The table lists the density of states near the Fermi level and maximum atomic spin moment of 13 crystals of space group P4/mmm, calculated with rSCAN in VASP. Structures were not relaxed with the method used here but earlier, with PBEsol. Mean atomic masses come straight from the formula, not from the calculations.

```
crystal,mean atomic mass (u),DOS within 0.2 eV of the Fermi level (states/eV per atom),max. spin moment of an atom (μB)
Mn3Cu5Ag2,69.83,0.41,3.79
Sr2FeRuO6,42.81,0.18,3.58
FeCuPt2,127.39,0.63,3.40
Mn6InSnC2,58.72,0.66,2.90
Fe3Co,56.62,0.35,2.76
MnFe3,55.62,0.63,2.55
Mn6SiSnC2,50.04,1.03,2.51
Sr2ZrOsO6,55.27,0.16,1.48
Sr2ZrRuO6,46.35,0.20,1.47
RuSnPb2O6,73.02,0.20,1.42
Ti3Co,50.63,0.96,1.09
VPb2BiO6,77.03,0.06,1.00
HfRuN2,76.89,0.49,0.43
```

Of all the crystals listed, Mn3Cu5Ag2 has the largest maximum atomic spin moment (3.79 μB) and HfRuN2 the smallest (0.43 μB). In this table, no clear link between the maximum atomic spin moment and the mean atomic mass can be seen. A mean maximum atomic spin moment of 3.07 μB is found for the 4 crystals that contain iron, and one of 1.79 μB for the others.